# The formation energy, band gap, volume per atom and density of crystals that contain strontium as calculated

Listed here are the formation energy, band gap, volume per atom and density of 10 crystals that contain strontium, each value calculated with r2SCAN in VASP.

```
crystal             formation energy (eV/atom)  band gap (eV)  volume per atom (Å³)  density (g/cm³)
Sr3LaBi2 (Immm)                          −0.89            0.0                 38.37             5.91
SrLaNb2O6 (I-42m)                        −3.11            0.0                 13.16             6.41
SrVN2 (P2_1/c)                           −1.31            0.5                 15.01             4.61
Sr2TiPbO6 (P4/mmm)                       −2.63            0.7                 13.60             6.43
Sr2NCl (R-3m)                            −1.70            2.2                 23.10             4.04
SrS (rock salt)                          −2.47            2.9                 27.65             3.59
BaSrSnO4 (Cmc2_1)                        −2.65            3.5                 15.72             6.15
Ba2SrTeO6 (R-3)                          −2.62            4.2                 15.91             6.11
BaSrZrSnO6 (F-43m)                       −3.08            5.1                 14.18             6.22
Ba2SrNb2O8 (R-3m)                        −3.19            5.1                 16.99             5.08
```

Where the volume per atom is larger, the density tends to be lower. The tendency does not hold for Sr3LaBi2 and SrVN2. The volume per atom of Sr3LaBi2 is larger (38.37 Å³ against 15.01 Å³), but its density (5.91 g/cm³) is higher than that of SrVN2 (4.61 g/cm³). Although the atoms of Sr3LaBi2 take up more room than those of SrVN2, Sr3LaBi2 has the higher density, because its mean atomic mass is 137 u compared with 42 u.